## Crystals of space group Pm that contain sulfur: band gap, formation energy and effective electron mass

For 10 crystals of space group Pm that contain sulfur, the band gap, formation energy and effective electron mass were calculated at the PBE level using VASP. The results are collected in the following table.

| crystal | band gap (eV) | formation energy (eV/atom) | electron mass (mₑ) |
|---|---|---|---|
| Ca4SeS3O12 | 4.009 | -2.07 | 1.624 |
| Ba5Sr3Zn4S12 | 2.173 | -1.66 | 0.493 |
| BaCa7Zn4S12 | 2.313 | -1.60 | 0.532 |
| Mg5ZnSe5S | 2.176 | -1.17 | 0.199 |
| Mg8Te3Se2S3 | 1.720 | -1.14 | 0.231 |
| Zn7HgS8 | 1.384 | -0.70 | 0.155 |
| BaZn4Pb7S12 | 1.388 | -0.70 | 0.299 |
| ZrAsPS6 | 1.192 | -0.56 | 0.756 |
| Zn6Be4Te6SeS3 | 0.524 | -0.51 | 0.162 |
| GaTlTeS | 0.308 | -0.22 | 0.218 |

At one end of the band gap range stands Ca4SeS3O12 with 4.009 eV. At the other end stands GaTlTeS with 0.308 eV. In general, the higher the formation energy, the smaller the band gap, although the trend is not strict. An exception: BaCa7Zn4S12 has a higher formation energy than Ba5Sr3Zn4S12 (-1.60 eV/atom and -1.66 eV/atom), but the band gap of BaCa7Zn4S12, 2.313 eV, is larger than that of Ba5Sr3Zn4S12, 2.173 eV.